Below are the calculated density and density of states near the Fermi level of 13 crystals of space group P3m1 that contain nitrogen. The calculations used PBEsol as implemented in GPAW 26.7.0.

```
crystal   density (g/cm³)  DOS within 0.2 eV of the Fermi level (states/eV per atom)
ZrTiNbN3              7.2                                                        0.4
ZrTiRuN3              7.7                                                        0.4
Co2NCl                5.6                                                        1.0
VW3CN3               13.9                                                        0.4
ZrTiVN3               6.5                                                        0.5
HfCrCN               10.6                                                        0.4
B2AsN                 4.8                                                        0.1
Ga2AsN                5.6                                                        0.1
NbVN                  7.3                                                        0.5
HfNbRuN3             11.0                                                        0.3
TaVN2                 9.3                                                        0.4
HfNbN                11.1                                                        0.2
V4WCN4                8.5                                                        0.3
```

In density, the table spans from B2AsN, at 4.8 g/cm³, up to VW3CN3, at 13.9 g/cm³. Knowing the density of a crystal in this set says little about its density of states near the Fermi level. The mean density is 11.0 g/cm³ for the 3 crystals that contain carbon and 7.6 g/cm³ for all other entries. Calculations of this kind do not show whether all of these crystals can be made, and some of them exist only on paper.